This table holds calculated Young's modulus, bulk modulus and volume per atom for 7 crystals that contain nitrogen. The calculations used PBEsol and were run in VASP.

```
crystal             Young's modulus (GPa)  bulk modulus (GPa)  volume per atom (Å³)
Sc2AlGaN4 (P4/mmm)                    384                 217                  10.2
WPN (P3m1)                            379                 262                  12.2
Ag2AsPN4 (I-4)                        162                 171                  11.8
Ga3InAs2N2 (P3m1)                      97                  87                  17.6
TaNbN2 (P-3m1)                        512                 342                  10.6
Sr3BiN (Pm-3m)                         93                  48                  27.8
ZrTi2CN2 (I4/mmm)                     454                 266                  10.5
```

The bulk modulus is highest for TaNbN2 (342 GPa) and lowest for Sr3BiN (48 GPa). Where the bulk modulus is higher, the Young's modulus is mostly higher too. An exception to this is WPN. Its bulk modulus (262 GPa) is higher than that of Sc2AlGaN4 (217 GPa), yet its Young's modulus (379 GPa) is lower than the 384 GPa of Sc2AlGaN4.